# Crystals of four elements: calculated shear modulus and elastic constant C33

We calculated the shear modulus and elastic constant C33 of 17 crystals of four elements at the PBE level with VASP 6.6.1. The values are listed in the table below.

```json
[
  {"crystal": "ScAlCu2O4", "structure": "P-3m1", "shear modulus (GPa)": 54.48, "C33 (GPa)": 434.48},
  {"crystal": "CsBa2AsBr2", "structure": "P-6m2", "shear modulus (GPa)": 9.98, "C33 (GPa)": 38.42},
  {"crystal": "LaTaGe2O8", "structure": "I-4m2", "shear modulus (GPa)": 62.78, "C33 (GPa)": 387.17},
  {"crystal": "CsLiTeO4", "structure": "I-4", "shear modulus (GPa)": 10.98, "C33 (GPa)": 33.22},
  {"crystal": "BaCd2TeC", "structure": "P3m1", "shear modulus (GPa)": 21.80, "C33 (GPa)": 84.50},
  {"crystal": "Sc2PBrCl2", "structure": "P4/mmm", "shear modulus (GPa)": 33.81, "C33 (GPa)": 174.30},
  {"crystal": "AlGaIn2N4", "structure": "P-42m", "shear modulus (GPa)": 74.95, "C33 (GPa)": 210.12},
  {"crystal": "GaIn2SbAs2", "structure": "P-3m1", "shear modulus (GPa)": 18.65, "C33 (GPa)": 77.52},
  {"crystal": "LaYGa2O6", "structure": "P4/mmm", "shear modulus (GPa)": 96.69, "C33 (GPa)": 312.44},
  {"crystal": "Cs2CdCl2F2", "structure": "I4/mmm", "shear modulus (GPa)": 7.69, "C33 (GPa)": 55.10},
  {"crystal": "ZrHfNi2Sn2", "structure": "R3m", "shear modulus (GPa)": 75.00, "C33 (GPa)": 217.78},
  {"crystal": "MgZnSeS", "structure": "R3m", "shear modulus (GPa)": 22.38, "C33 (GPa)": 97.66},
  {"crystal": "Sr2HfPbO6", "structure": "P4/mmm", "shear modulus (GPa)": 75.52, "C33 (GPa)": 265.95},
  {"crystal": "Sr2GaSbO6", "structure": "P4/mmm", "shear modulus (GPa)": 90.60, "C33 (GPa)": 221.87},
  {"crystal": "Sr2HfTiO6", "structure": "P4mm", "shear modulus (GPa)": 83.50, "C33 (GPa)": 190.64},
  {"crystal": "TaNbCN", "structure": "P3m1", "shear modulus (GPa)": 163.62, "C33 (GPa)": 617.03},
  {"crystal": "TiPbTeO2", "structure": "P4/mmm", "shear modulus (GPa)": 38.62, "C33 (GPa)": 125.56}
]
```

The values of shear modulus span the interval between 7.69 GPa, for Cs2CdCl2F2, and 163.62 GPa, for TaNbCN. The elastic constant C33 and the shear modulus are positively correlated in this set, in that a higher elastic constant C33 usually goes together with a higher shear modulus. A comparison of ScAlCu2O4 and Sr2HfTiO6 runs against this tendency. ScAlCu2O4 has the higher elastic constant C33 of the two (434.48 GPa against 190.64 GPa), while its shear modulus (54.48 GPa) is lower than that of Sr2HfTiO6 (83.50 GPa). Averaged over the 3 crystals that contain caesium, the shear modulus is 9.55 GPa. For the other crystals the average is 65.17 GPa.